# Longitudinal speed of sound, Debye temperature, mean nearest-neighbour distance and Poisson's ratio for crystals that contain molybdenum

Here is what I got for 13 crystals that contain molybdenum. The table lists their longitudinal speed of sound, Debye temperature, mean nearest-neighbour distance and Poisson's ratio, all calculated with SevenNet-0 in SevenNet 0.13.0.

| crystal | structure | longitudinal speed of sound (km/s) | elastic Debye temperature (K) | mean nearest-neighbour distance (Å) | Poisson's ratio |
|---|---|---|---|---|---|
| NbMo2CN2 | P3m1 | 7.305 | 540 | 2.17 | 0.34 |
| TiMoC | I-4m2 | 6.974 | 539 | 2.08 | 0.29 |
| ZrW2MoN4 | P2/m | 6.535 | 476 | 2.19 | 0.35 |
| HfTiMo2Si8 | P2 | 6.328 | 403 | 2.57 | 0.36 |
| VMo3Si4Ge4 | Imm2 | 5.942 | 386 | 2.63 | 0.36 |
| CrMoSi2 | P2_1 | 5.877 | 311 | 2.46 | 0.42 |
| Co4RuMo3 | C2 | 5.689 | 327 | 2.40 | 0.40 |
| Hf2MoN3 | P-3m1 | 5.109 | 262 | 2.21 | 0.44 |
| HfW2MoN2 | P4mm | 5.107 | 340 | 2.14 | 0.36 |
| PtRhMo2 | Pmm2 | 5.043 | 280 | 2.75 | 0.40 |
| ZrHfW2Mo2 | Imm2 | 4.585 | 234 | 2.84 | 0.40 |
| TaW3Mo2 | Amm2 | 4.532 | 194 | 2.72 | 0.44 |
| TaW2Mo | F-43m | 4.518 | 213 | 2.78 | 0.43 |

- In general, the mean nearest-neighbour distance goes down as the Debye temperature goes up. Where the Debye temperature is higher, the mean nearest-neighbour distance tends to be smaller.
- It doesn't hold for every pair. For VMo3Si4Ge4 I get a Debye temperature of 386 K and a mean nearest-neighbour distance of 2.63 Å, for Hf2MoN3 a Debye temperature of 262 K and a mean nearest-neighbour distance of 2.21 Å, so VMo3Si4Ge4 has the higher Debye temperature but its mean nearest-neighbour distance is larger.
- ZrW2MoN4 and HfW2MoN2 break the trend as well. ZrW2MoN4 has the higher Debye temperature of the two (476 K vs. 340 K), but its mean nearest-neighbour distance of 2.19 Å is larger than the 2.14 Å I get for HfW2MoN2.
- The mean nearest-neighbour distance ranges from 2.08 Å for TiMoC up to 2.84 Å for ZrHfW2Mo2.